Here are 8 crystals of space group F-43m that contain molybdenum with their densities of states near the Fermi level. The values were calculated with PBE, using SIESTA. The crystal structures themselves had been relaxed beforehand with a different method, PBEsol. Only the mean atomic mass is not a calculated value here. It is taken from the formula of each crystal.

```
crystal  DOS within 0.2 eV of the Fermi level (states/eV per atom)  mean atomic mass (u)
TaCo4Mo                                                       1.72                  85.4
TiCo4Mo                                                       1.71                  63.3
ZrCo4Mo                                                       1.65                  70.5
HfCo4Mo                                                       1.62                  85.0
TaAlWMo                                                       1.04                 121.9
TiAlWMo                                                       1.02                  88.7
AlNiWMo                                                       0.83                  91.4
AlCuWMo                                                       0.54                  92.6
```

There is a tendency for a higher density of states near the Fermi level to go with a lower mean atomic mass. It is a tendency, not a strict rule. The tendency does not hold for TaCo4Mo and ZrCo4Mo. Although TaCo4Mo has a higher density of states near the Fermi level (1.72 states/eV per atom against 1.65 states/eV per atom), its mean atomic mass (85.4 u) is higher than that of ZrCo4Mo (70.5 u). TaAlWMo and TiAlWMo have nearly the same density of states near the Fermi level (1.04 states/eV per atom and 1.02 states/eV per atom), but their mean atomic mass differs clearly: 121.9 u against 88.7 u. The density of states near the Fermi level ranges from 0.54 states/eV per atom for AlCuWMo up to 1.72 states/eV per atom for TaCo4Mo. If you separate out the 4 crystals that contain tungsten, their mean density of states near the Fermi level is 0.86 states/eV per atom, compared with 1.68 states/eV per atom for the rest.

Whether all of these crystals can be made is not something these calculations show. Some of them exist only on paper.